### Maximum gap near the Fermi level, distance to the site's neighbours and change in volume per atom in a set of point defects in crystals that contain oxygen

The table below lists the maximum gap near the Fermi level, distance to the site's neighbours and change in volume per atom of 9 point defects in crystals that contain oxygen, all calculated with PBEsol in the unnamed plane-wave code.

| crystal | crystal structure | defect | max. gap near the Fermi level (eV) | mean distance to neighbours (Å) | change in volume (%) |
|---|---|---|---|---|---|
| GeO2 | Pbcn | Bi-doped, cell of 24 atoms | 0.93 | 2.16 | 7.374 |
| ZnO | rock salt | 3.7% Y | 0.88 | 2.23 | 2.706 |
| InBO3 | R-3c | F-doped, cell of 40 atoms | 2.44 | 1.44 | 2.609 |
| KTaO3 | cubic perovskite | 16.7% N | 0.86 | 2.04 | 2.133 |
| SiO2 | P3_221 | N-doped, cell of 27 atoms | 4.10 | 1.71 | 0.674 |
| AlGaO3 | Cm | Zn-doped, cell of 30 atoms | 3.10 | 2.06 | 0.557 |
| MgZnO2 | P3m1 | 5.56% N | 1.34 | 1.98 | 0.213 |
| ZrSiO4 | I4_1/amd | 25% Sc | 4.68 | 2.22 | -0.072 |
| ZrHf2TiO8 | P-42m | Ta-doped, cell of 48 atoms | 3.27 | 2.15 | -0.559 |

As a rule, though not a strict one, the crystals with a larger change in volume per atom are those with a smaller maximum gap near the Fermi level. The tendency does not always hold. For Bi-doped GeO2 the change in volume per atom is 7.374 %, for KTaO3 with 16.7% N it is 2.133 %. The maximum gap near the Fermi level of Bi-doped GeO2 is 0.93 eV, which is larger than the 0.86 eV of KTaO3 with 16.7% N. No crystal in the table exceeds ZrSiO4 with 25% Sc in maximum gap near the Fermi level, which reaches 4.68 eV there, and none falls below KTaO3 with 16.7% N, at 0.86 eV.